Table of Fermi velocity and density of states near the Fermi level for crystals that contain silver

This table gives calculated Fermi velocity and density of states near the Fermi level for 9 crystals that contain silver. The method is rev-vdW-DF2, and the program is VASP 6.6.1. The crystal structures had been relaxed with r2SCAN before these calculations. Mean atomic masses are given by the formula of each crystal and are not results of the calculations.

\begin{tabular}{lrrr}
\hline
crystal & mean Fermi velocity (×10⁵ m/s) & mean atomic mass (u) & DOS within 0.2 eV of the Fermi level (states/eV per atom) \\
\hline
CuAg (P4/nmm) & 10.89 & 86 & 0.281 \\
InAg3 (P-3m1) & 11.03 & 110 & 0.303 \\
Cu2AgSn (P-6m2) & 9.50 & 88 & 0.411 \\
ZrAg (P4/nmm) & 4.84 & 100 & 0.576 \\
VAg3 (Cu3Au type) & 3.55 & 94 & 0.707 \\
HfAg3 (Cu3Au type) & 3.26 & 126 & 1.195 \\
TaAg3 (Cu3Au type) & 2.17 & 126 & 1.846 \\
Ag3W (Cu3Au type) & 1.81 & 127 & 2.122 \\
NbAg3 (Cu3Au type) & 1.84 & 104 & 2.146 \\
\hline
\end{tabular}

NbAg3 has the highest density of states near the Fermi level in the table, 2.146 states/eV per atom, and CuAg has the lowest, at 0.281 states/eV per atom. Crystals with a higher density of states near the Fermi level mostly have a lower Fermi velocity. InAg3 and CuAg go against the tendency. With 0.303 states/eV per atom against 0.281 states/eV per atom, the density of states near the Fermi level of InAg3 is higher, while its Fermi velocity, 11.03 ×10⁵ m/s, is higher than that of CuAg, 10.89 ×10⁵ m/s. The series VAg3 0.707 states/eV per atom, NbAg3 2.146 states/eV per atom, TaAg3 1.846 states/eV per atom replaces one element by the next one down its group. The density of states near the Fermi level does not change in one direction along it.